Below are 9 point defects in crystals that contain molybdenum with their outward shift of the neighbours, density of states near the Fermi level and maximum shift of a host atom, all computed with PBEsol using VASP.

```json
[
  {"crystal": "ReMoS4", "crystal structure": "–", "defect": "Mo vacancy, sheet, cell of 35 atoms", "mean outward shift of neighbours (Å)": -0.05, "DOS within 0.4 eV of the Fermi level (states/eV per atom)": 0.17, "max. shift of a host atom (Å)": 0.173},
  {"crystal": "MoSiGe", "crystal structure": "I4mm", "defect": "Ge-on-Si antisite, cell of 27 atoms", "mean outward shift of neighbours (Å)": 0.02, "DOS within 0.4 eV of the Fermi level (states/eV per atom)": 0.18, "max. shift of a host atom (Å)": 0.025},
  {"crystal": "MoB4", "crystal structure": "Immm", "defect": "Mo vacancy, cell of 24 atoms", "mean outward shift of neighbours (Å)": -0.05, "DOS within 0.4 eV of the Fermi level (states/eV per atom)": 0.19, "max. shift of a host atom (Å)": 0.080},
  {"crystal": "WMoN2", "crystal structure": "P6_3/mmc", "defect": "W vacancy, cell of 31 atoms", "mean outward shift of neighbours (Å)": 0.03, "DOS within 0.4 eV of the Fermi level (states/eV per atom)": 0.34, "max. shift of a host atom (Å)": 0.185},
  {"crystal": "IrMoO5", "crystal structure": "Amm2", "defect": "O vacancy (next to 1 Ir and 1 Mo), +1.2% biaxial strain in the (001) plane, cell of 27 atoms", "mean outward shift of neighbours (Å)": 0.04, "DOS within 0.4 eV of the Fermi level (states/eV per atom)": 0.38, "max. shift of a host atom (Å)": 0.484},
  {"crystal": "Al12Mo", "crystal structure": "Im-3", "defect": "Mo-on-Al antisite, cell of 26 atoms", "mean outward shift of neighbours (Å)": -0.04, "DOS within 0.4 eV of the Fermi level (states/eV per atom)": 0.40, "max. shift of a host atom (Å)": 0.115},
  {"crystal": "HfMoN2", "crystal structure": "P-6m2", "defect": "N vacancy (next to 3 Hf and 2 Mo), cell of 31 atoms", "mean outward shift of neighbours (Å)": -0.06, "DOS within 0.4 eV of the Fermi level (states/eV per atom)": 0.42, "max. shift of a host atom (Å)": 0.113},
  {"crystal": "TaWMoN3", "crystal structure": "P3m1", "defect": "N vacancy (next to 3 Ta and 3 W), cell of 23 atoms", "mean outward shift of neighbours (Å)": -0.01, "DOS within 0.4 eV of the Fermi level (states/eV per atom)": 0.42, "max. shift of a host atom (Å)": 0.058},
  {"crystal": "TiMoN2", "crystal structure": "P3m1", "defect": "N vacancy (site 2 of 4), cell of 31 atoms", "mean outward shift of neighbours (Å)": 0.02, "DOS within 0.4 eV of the Fermi level (states/eV per atom)": 0.57, "max. shift of a host atom (Å)": 0.051}
]
```

The maximum shift of a host atom is largest for the O vacancy in IrMoO5 (0.484 Å) and smallest for the Ge-on-Si antisite in MoSiGe (0.025 Å). No pattern connecting maximum shift of a host atom and density of states near the Fermi level emerges from this table.